Calculated band gap and effective electron mass of crystals of space group Pmm2

The table below gives the band gap and effective electron mass of 9 crystals of space group Pmm2, calculated with PBE in CP2K. The crystal structures had been relaxed beforehand with PBEsol.

```json
[
  {"crystal": "Sr2NbBiO6", "band gap (eV)": 1.28, "electron mass (mₑ)": 1.813},
  {"crystal": "NaLiMn2O4", "band gap (eV)": 1.19, "electron mass (mₑ)": 1.606},
  {"crystal": "KHf2BiO6", "band gap (eV)": 3.28, "electron mass (mₑ)": 1.383},
  {"crystal": "ZrHf3O8", "band gap (eV)": 4.62, "electron mass (mₑ)": 1.024},
  {"crystal": "KLaHf2O6", "band gap (eV)": 3.60, "electron mass (mₑ)": 0.549},
  {"crystal": "SnPbBi2O6", "band gap (eV)": 0.75, "electron mass (mₑ)": 0.539},
  {"crystal": "NaLiTa2O6", "band gap (eV)": 2.24, "electron mass (mₑ)": 0.486},
  {"crystal": "Hf3GeO8", "band gap (eV)": 2.09, "electron mass (mₑ)": 0.466},
  {"crystal": "Zr3HfS8", "band gap (eV)": 0.83, "electron mass (mₑ)": 0.171}
]
```

The largest effective electron mass belongs to Sr2NbBiO6 (1.813 mₑ), and the smallest effective electron mass to Zr3HfS8 (0.171 mₑ). As far as this table shows, the band gap gives no clear indication of the effective electron mass.